Mean nearest-neighbour distance, formation energy and density for a set of crystals that contain cobalt

Using PBE in VASP 6.6.1, we obtained the mean nearest-neighbour distance, formation energy and density of 17 crystals that contain cobalt. The table shows them. The mean atomic mass comes from the chemical formula, not from the calculations.

| crystal | mean nearest-neighbour distance (Å) | formation energy (eV/atom) | density (g/cm³) | mean atomic mass (u) |
|---|---|---|---|---|
| ScCoTe (half-Heusler) | 2.624 | -0.7861 | 6.913 | 77 |
| CoNi2IrSi4 (P2_1/m) | 2.318 | -0.5614 | 7.807 | 60 |
| CoNiSi2 (Pmn2_1) | 2.278 | -0.5312 | 6.032 | 43 |
| CaCo2Ge2 (I4/mmm) | 2.493 | -0.4696 | 6.151 | 61 |
| CoNi4Si10 (C2/m) | 2.330 | -0.3926 | 4.807 | 38 |
| CoRuSi4 (P4/mmm) | 2.336 | -0.3631 | 5.420 | 45 |
| Ga2CoTe4 (P-42m) | 2.592 | -0.1788 | 5.551 | 101 |
| TaNb3Co8 (R3m) | 2.499 | -0.1772 | 10.193 | 78 |
| CoPd3Te2S2 (P3m1) | 2.581 | -0.1668 | 7.875 | 87 |
| CoW4P (P4/mcc) | 2.499 | -0.1140 | 16.117 | 138 |
| Ta4AlCo8Ag3 (I4/mmm) | 2.540 | -0.0147 | 11.853 | 97 |
| CoIr (P4/nmm) | 2.558 | 0.0531 | 16.248 | 126 |
| CoCu2Sn (Cmcm) | 2.568 | 0.0676 | 9.165 | 76 |
| Fe4Co (I4/mmm) | 2.450 | 0.0963 | 8.112 | 56 |
| CoGe3 (P4_2/mnm) | 2.325 | 0.1041 | 6.617 | 69 |
| Co2NiAg (P4mm) | 2.488 | 0.1935 | 9.345 | 71 |
| Co3N4 (Fd-3m) | 1.833 | 0.3886 | 6.278 | 33 |

- The highest density in the table belongs to CoIr (16.248 g/cm³). The lowest density belongs to CoNi4Si10 (4.807 g/cm³).
- The density largely follows the mean atomic mass. Crystals with a higher mean atomic mass mostly show a higher density.
- Compare Ga2CoTe4 with Fe4Co. The mean atomic mass of Ga2CoTe4 is higher, at 101 u against 56 u. But its density is lower, at 5.551 g/cm³ against 8.112 g/cm³.
- Although the atoms of Ga2CoTe4 are heavier on average, Ga2CoTe4 has the lower density. Its atoms occupy more space, 30.29 Å³ against 11.56 Å³ for Fe4Co. This fully explains the difference.
- For the 4 crystals that contain silicon, the density averages 6.017 g/cm³. The remaining crystals average 9.263 g/cm³.